**A table of change in volume per atom and distance to the site's neighbours for iodine-doped crystals that contain selenium**

This table covers 9 iodine-doped crystals that contain selenium. For each, it gives the change in volume per atom and distance to the site's neighbours, calculated with MACE-MPA-0 in MACE 0.3.16.

| crystal | crystal structure | defect | change in volume (%) | mean distance to neighbours (Å) |
|---|---|---|---|---|
| FeSe2 | Pnnm | I-doped, cell of 24 atoms | 3.6 | 2.5755 |
| PdPtTe2Se2 | Pm | I-doped, cell of 24 atoms | 0.6 | 2.7577 |
| ZnSe | wurtzite | I-doped, +2% biaxial strain in the (0001) plane, cell of 36 atoms | 0.6 | 2.8058 |
| Cu2ZnSnSe4 | I-4 | I-doped, cell of 40 atoms | 1.7 | 2.8300 |
| MgZnSeS | Pmm2 | I-doped, cell of 32 atoms | 1.1 | 2.8706 |
| MnSe | Immm | I-doped, +2% biaxial strain in the (11-20) plane, cell of 36 atoms | 1.1 | 2.9299 |
| Mg2Cd4Se3S3 | P-3m1 | I-doped, cell of 36 atoms | 3.3 | 3.0044 |
| Ga4CdSb4Se | R3m | I-doped, cell of 40 atoms | 1.4 | 3.0221 |
| GaInSe2 | P4/mmm | I-doped, cell of 32 atoms | 3.0 | 3.0833 |

The largest distance to the site's neighbours in the table belongs to I-doped GaInSe2 (3.0833 Å). The smallest distance to the site's neighbours belongs to I-doped FeSe2 (2.5755 Å). We find no clear link between distance to the site's neighbours and change in volume per atom in these crystals. Compare I-doped Mg2Cd4Se3S3 and I-doped Ga4CdSb4Se. Their distances to the site's neighbours, 3.0044 Å and 3.0221 Å, are almost equal. Their changes in volume per atom, 3.3 % and 1.4 %, are clearly different.